## A table of bulk modulus and Poisson's ratio for crystals of space group R3m

Collected here are 14 crystals of space group R3m together with their bulk modulus and Poisson's ratio, as calculated in UPET 0.3.1 with PET-MAD-S 1.6. The mean atomic mass listed here follows from the formula and is not an outcome of the calculations.

```
crystal      mean atomic mass (u)  bulk modulus (GPa)  Poisson's ratio
CdHgTeSe                    129.9                  42            0.367
HgZnTe2                     130.3                  43            0.319
Zn5Te4S                      86.9                  51            0.284
Mg5TeS4                      37.7                  52            0.335
Al2SbAs                      62.7                  58            0.266
Zn4CdSeS4                    58.1                  68            0.320
Al3In2As2P3                  55.3                  68            0.274
NaAsNF                       32.7                  70            0.313
InTlPN                       91.0                  81            0.331
MgSnN2                       42.8                 125            0.281
Zr2Si3C5                     32.7                 166            0.330
TaMoC2                       75.2                 226            0.416
HfWMoC2                      96.5                 245            0.272
WMoC                         97.3                 298            0.341
```

At 298 GPa, the bulk modulus of WMoC is the highest in the table. At the other end stands CdHgTeSe, whose bulk modulus of 42 GPa is the lowest. For these crystals, there is no evident connection between the mean atomic mass and the bulk modulus. The mean bulk modulus is 256 GPa for the 3 crystals that contain molybdenum and 75 GPa for those that do not.